# Computed minimum direct gaps of selected crystals that contain gallium

Table contents: minimum direct gaps of 17 crystals that contain gallium, from r2SCAN+D4 calculations performed with VASP. Input structures were relaxed with PBE+D3(BJ) in a separate step. The mean atomic masses listed are formula-based values, not calculation results. The synthesisability of these crystals is outside the scope of such calculations. Some have not been prepared and are known only theoretically.

```
crystal             minimum direct gap (eV)  mean atomic mass (u)
GaIn3Te2Se2 (P3m1)                    0.187                 103.4
GaCuCl4 (Cmmm)                        0.384                  45.8
GaInTe2 (R3m)                         0.460                 109.9
GaIn3Te4 (P3m1)                       0.570                 115.6
GaInTe2 (P-6m2)                       0.592                 109.9
Ga2TeSe (R3m)                         0.641                  86.5
Ga3InTe4 (P3m1)                       0.660                 104.3
Ga2TeSe (P-3m1)                       0.671                  86.5
GaIn3Se4 (Pm)                         0.733                  91.3
GaTe (R3m)                            0.883                  98.7
GaInSe2 (Pmn2_1)                      0.894                  85.6
Ga3InSe4 (P3m1)                       0.985                  80.0
LiGaO2 (P4mm)                         1.017                  27.2
Ga3InSe2S2 (P3m1)                     1.378                  68.3
Ga2SeS (P3m1)                         1.573                  62.6
GaS (R-3m)                            1.994                  50.9
Al2GaBN4 (P-6m2)                      2.075                  23.8
```

The largest minimum direct gap is found for Al2GaBN4, the smallest minimum direct gap for GaIn3Te2Se2. A larger minimum direct gap is mostly accompanied by a lower mean atomic mass. Compared with GaCuCl4, GaTe has a larger minimum direct gap (0.883 eV against 0.384 eV), while its mean atomic mass is higher (98.7 u against 45.8 u). For the subset of 3 crystals that contain sulfur, the mean minimum direct gap is 1.648 eV. For the remaining crystals it is 0.768 eV.